# Table of density and formation energy for crystals that contain gold

For 9 crystals that contain gold, we report the density and formation energy as obtained from calculations with AM05, run in SIESTA.

| crystal | density (g/cm³) | formation energy (eV/atom) |
|---|---|---|
| Sc3AuPt2 (P-3m1) | 11.21 | -1.07 |
| Sc3Au2Pt (P-3m1) | 10.92 | -0.95 |
| Sc4Cu3Au (Im-3m) | 6.90 | -0.37 |
| GaAuTeSe (R3m) | 6.95 | -0.11 |
| In2Au3Sn (C2/m) | 12.61 | -0.05 |
| AgAu3 (P-3m1) | 17.17 | -0.02 |
| AuSbSe2 (P3m1) | 6.74 | 0.19 |
| Au3W (Fm-3m) | 19.46 | 0.54 |
| In2Au2C3 (R3m) | 9.43 | 1.43 |

The densities do not follow the formation energies in any clear way across this set. The formation energy is highest for In2Au2C3, with 1.43 eV/atom, and lowest for Sc3AuPt2, with -1.07 eV/atom. For the 3 crystals that contain scandium, the mean formation energy comes to -0.80 eV/atom, against 0.33 eV/atom for the other entries.